# Surface energy and mean nearest-neighbour distance of films with (110) faces that contain antimony

The surface energy and mean nearest-neighbour distance shown here were obtained from MACE-MPA-0 calculations in MACE 0.3.16 for 7 films with (110) faces that contain antimony.

| crystal | crystal structure | film | surface energy (J/m²) | mean nearest-neighbour distance (Å) |
|---|---|---|---|---|
| SnSb(110) | rock salt | 8.6 Å | 0.252 | 2.94 |
| BaSrPt2Sb6(110) | Amm2 | 5.3 Å | 0.244 | 2.80 |
| InAu3Sb2(110) | I4/mmm | 5.6 Å | 0.362 | 2.78 |
| Li3Sb(110) | Fm-3m | 11.5 Å | 0.566 | 2.75 |
| AlSb(110) | zinc blende | 8.7 Å | 0.518 | 2.67 |
| MnCo2Sb(110) | Heusler | 8.4 Å | 1.055 | 2.53 |
| VFeSb(110) | half-Heusler | 8.2 Å | 1.264 | 2.37 |

I found that a higher surface energy usually went together with a smaller mean nearest-neighbour distance. SnSb(110) and BaSrPt2Sb6(110) went against this. With 0.252 J/m², SnSb(110) had a higher surface energy than BaSrPt2Sb6(110), which had 0.244 J/m². Even so, the mean nearest-neighbour distance of SnSb(110), 2.94 Å, was larger than that of BaSrPt2Sb6(110), 2.80 Å. At the top end, the mean nearest-neighbour distance of SnSb(110) was 2.94 Å. At the bottom end was VFeSb(110), with a mean nearest-neighbour distance of 2.37 Å.